### Crystals that contain copper: calculated maximum zone-centre phonon frequency without LO shift and elastic constant C11

Below we give the maximum zone-centre phonon frequency without LO shift and elastic constant C11 for 8 crystals that contain copper, as calculated with PET-OMat-S in UPET 0.3.1.

| crystal | max. phonon at Γ, no LO shift (cm⁻¹) | C11 (GPa) |
|---|---|---|
| Al5CuWMo (P4/mmm) | 381.55 | 255.7 |
| Al3CuPtRh3 (P4mm) | 372.17 | 251.6 |
| Co2Ni3Cu2 (R3m) | 285.17 | 325.9 |
| CoCu3Ag (I4mm) | 245.67 | 212.4 |
| Mn3Cu2PtSb3 (P3m1) | 193.12 | 127.0 |
| NiCuTeSe (R3m) | 184.51 | 123.6 |
| NiCuAg4Sn2 (P-4m2) | 169.14 | 119.9 |
| SrCuSb (half-Heusler) | 149.15 | 96.1 |

The elastic constant C11 and the maximum zone-centre phonon frequency without LO shift follow a common trend: where the elastic constant C11 is higher, the maximum zone-centre phonon frequency without LO shift is usually higher too. Co2Ni3Cu2 and Al5CuWMo illustrate a departure: the elastic constant C11 is 325.9 GPa for Co2Ni3Cu2 and 255.7 GPa for Al5CuWMo, but the maximum zone-centre phonon frequency without LO shift of Co2Ni3Cu2 (285.17 cm⁻¹) is lower than that of Al5CuWMo (381.55 cm⁻¹).